**Oxygen vacancies in crystals that contain oxygen: outward shift of the neighbours, gap between filled and empty levels, maximum shift of a host atom and defect formation energy**

The table below lists the outward shift of the neighbours, gap between filled and empty levels, maximum shift of a host atom and defect formation energy of 11 oxygen vacancies in crystals that contain oxygen, calculated with PBE in VASP.

| crystal | crystal structure | defect | mean outward shift of neighbours (Å) | gap between filled and empty levels (eV) | max. shift of a host atom (Å) | defect formation energy (eV) |
|---|---|---|---|---|---|---|
| SiO2 | P2_13 | O vacancy (site 1 of 2), cell of 23 atoms | −0.26 | 5.6 | 0.79 | 1.068 |
| AlGa3O6 | R3 | O vacancy (site 1 of 2), cell of 39 atoms | −0.09 | 2.5 | 0.35 | 4.640 |
| Mg3ZnO4 | Cmmm | O vacancy (next to 4 Mg and 2 Zn), cell of 31 atoms | −0.05 | 2.3 | 0.31 | 5.357 |
| MgZn3O4 | Amm2 | O vacancy (next to 2 Mg and 2 Zn), cell of 31 atoms | −0.09 | 1.6 | 0.20 | 4.764 |
| Al2GaInO6 | Cm | O vacancy (site 2 of 6), cell of 29 atoms | −0.15 | 1.4 | 0.45 | 5.873 |
| AlGa2InO6 | Cm | O vacancy (next to 2 Al and 1 Ga), cell of 29 atoms | 0.09 | 1.1 | 0.29 | 4.468 |
| GeSn3O8 | Immm | O vacancy (site 1 of 3), cell of 23 atoms | −0.02 | 0.9 | 0.58 | 3.727 |
| Sc2ZnO4 | R3m | O vacancy (next to 3 Sc), cell of 27 atoms | −0.03 | 0.8 | 0.07 | 5.975 |
| Mg2ZnCdO4 | Cm | O vacancy (site 6 of 8), cell of 31 atoms | 0.05 | 0.3 | 0.64 | 4.717 |
| LuVO4 | I4_1/a | O vacancy, cell of 23 atoms | 0.11 | 0.0 | 0.24 | 5.021 |
| In6PtGe2O9 | Fm-3m | O vacancy (14-fold site), cell of 35 atoms | 0.00 | 0.0 | 0.07 | 3.811 |

The O vacancy in LuVO4 shows the largest outward shift of the neighbours, 0.11 Å, whereas the O vacancy in SiO2 shows the smallest, −0.26 Å. A larger gap between filled and empty levels generally goes together with a smaller outward shift of the neighbours in this table. The O vacancy in Mg3ZnO4 and the O vacancy in Al2GaInO6 run against this tendency. The O vacancy in Mg3ZnO4 has the larger gap between filled and empty levels of the two (2.3 eV against 1.4 eV), yet its outward shift of the neighbours is larger (−0.05 Å against −0.15 Å). The energies listed are those of neutral defects, referenced to atoms exchanged with the pure elements.